Below are 14 crystals with the cubic perovskite structure with their lattice parameter a and Debye temperature. All values come from PBEsol calculations run in VASP.

\begin{tabular}{lrr}
\hline
crystal & a (Å) & elastic Debye temperature (K) \\
\hline
CaLiH3 & 3.578 & 871.2 \\
LiNbO3 & 3.924 & 719.1 \\
LiMgF3 & 3.862 & 601.5 \\
NaTaO3 & 3.949 & 593.9 \\
BaGeO3 & 3.925 & 582.2 \\
SrMoO3 & 3.955 & 529.9 \\
NaZnF3 & 3.997 & 411.6 \\
MgAgF3 & 3.908 & 401.9 \\
SrPbO3 & 4.233 & 386.6 \\
KMgCl3 & 4.939 & 336.3 \\
KPbF3 & 4.766 & 214.5 \\
KHgCl3 & 5.234 & 169.4 \\
KGeI3 & 5.790 & 164.4 \\
RbSnI3 & 6.148 & 126.1 \\
\hline
\end{tabular}

The Debye temperature and the lattice parameter a tend to move in opposite directions: where the Debye temperature is higher, the lattice parameter a is usually smaller. The tendency does not hold for NaTaO3 and MgAgF3. With a Debye temperature of 593.9 K against 401.9 K, NaTaO3 still has a lattice parameter a of 3.949 Å, which is larger than the 3.908 Å of MgAgF3. The mean Debye temperature is 730.6 K for the 3 crystals that contain lithium and 356.1 K for all others. The Debye temperature is highest for CaLiH3 and lowest for RbSnI3, with values of 871.2 K and 126.1 K.